Calculated elastic constant C13, Young's modulus and density of crystals of space group P3m1

Below are 8 crystals of space group P3m1. Their elastic constant C13, Young's modulus and density come from calculations with PBEsol in GPAW 26.7.0. The mean atomic mass follows from the formula alone. It is not a result of the calculations.

```
crystal    C13 (GPa)  mean atomic mass (u)  Young's modulus (GPa)  density (g/cm³)
Si3SnC4        64.02                    31                 347.73             4.46
Si3GeC2        93.18                    30                 141.48             3.86
Zn3CdO4       103.96                    47                  85.79             6.06
In3AsP2        36.58                    80                  79.55             5.09
Zn3CdS4        47.21                    55                  74.56             4.43
Zn3CdSe4       38.54                    78                  62.51             5.46
GaInSb2        24.86                   107                  61.12             5.67
CdSnPbTe3      39.78                   137                  52.78             7.52
```

The elastic constant C13 is highest for Zn3CdO4, at 103.96 GPa. It is lowest for GaInSb2, at 24.86 GPa. There is a trend in the table. Crystals with a higher elastic constant C13 tend to have a lower mean atomic mass. Compare CdSnPbTe3 with In3AsP2. The elastic constant C13 is higher for CdSnPbTe3 (39.78 GPa) than for In3AsP2 (36.58 GPa). But the mean atomic mass of CdSnPbTe3 (137 u) is higher than that of In3AsP2 (80 u).